### Results for point defects in crystals that contain zirconium: change in volume per atom, density of states near the Fermi level and distance to the site's neighbours

The change in volume per atom, density of states near the Fermi level and distance to the site's neighbours of 8 point defects in crystals that contain zirconium were computed at the r2SCAN level with the unnamed code. The table below gives the results.

| crystal | crystal structure | defect | change in volume (%) | DOS within 0.4 eV of the Fermi level (states/eV per atom) | mean distance to neighbours (Å) |
|---|---|---|---|---|---|
| ZrHfC2 | R-3m | F-doped, cell of 28 atoms | 0.75 | 0.2 | 2.48 |
| ZrAl3 | I4/mmm | Hf-doped, cell of 32 atoms | −0.29 | 0.3 | 2.89 |
| ZrHfN | Pmn2_1 | O-doped, cell of 24 atoms | −0.24 | 0.4 | 2.28 |
| ZrTi4N5 | R-3m | 5% B | 0.85 | 0.4 | 2.15 |
| ZrNi3 | P6_3/mmc | 16.7% Hf | −0.32 | 0.3 | 2.65 |
| Zr2S | CdI2 type | Cl-doped, cell of 27 atoms | 0.16 | 0.4 | 2.65 |
| ZrHfMo4 | F-43m | 6.25% W | −0.06 | 0.5 | 2.68 |
| YZrHf2 | Pmm2 | 12.5% W | −2.31 | 1.0 | 3.20 |

ZrTi4N5 with 5% B had the largest change in volume per atom, at 0.85 %, and YZrHf2 with 12.5% W the smallest, at −2.31 %. The change in volume per atom mostly fell as the distance to the site's neighbours rose across the table. An exception appeared between Cl-doped Zr2S and O-doped ZrHfN. The distance to the site's neighbours was 2.65 Å for Cl-doped Zr2S and 2.28 Å for O-doped ZrHfN, but the change in volume per atom was 0.16 % and −0.24 %, so the change in volume per atom of Cl-doped Zr2S was larger.